# Sheets that contain sulfur: electron affinity, band gap and ionisation energy

The values below are calculated, not measured. They give the electron affinity, band gap and ionisation energy of 6 sheets that contain sulfur, from optB88-vdW runs in SIESTA. The structures used here come from an earlier relaxation with r2SCAN+D3(BJ).

\begin{tabular}{lrrrr}
\hline
crystal & form & electron affinity (eV) & band gap (eV) & ionisation energy (eV) \\
\hline
Mo2SeS3 & 2 layers & 4.182 & 1.0 & 5.202 \\
WMoSe3S & 2 layers & 4.287 & 1.3 & 5.544 \\
Nb2SeS3Br4 & 2 layers & 4.366 & 1.3 & 5.677 \\
WMoS4 & single layer & 4.389 & 1.7 & 6.085 \\
HfSeS & 2 layers & 5.274 & 0.8 & 6.119 \\
PtSn2S6 & 2 layers & 4.923 & 1.5 & 6.389 \\
\hline
\end{tabular}

The electron affinity and the ionisation energy tend to rise together. A larger electron affinity usually comes with a higher ionisation energy. PtSn2S6 and HfSeS are a counterexample. With 5.274 eV against 4.923 eV, HfSeS has the larger electron affinity. But its ionisation energy is lower: 6.119 eV, against 6.389 eV for PtSn2S6. Of all crystals here, PtSn2S6 has the highest ionisation energy. Its value is 6.389 eV. The lowest ionisation energy belongs to Mo2SeS3, with 5.202 eV.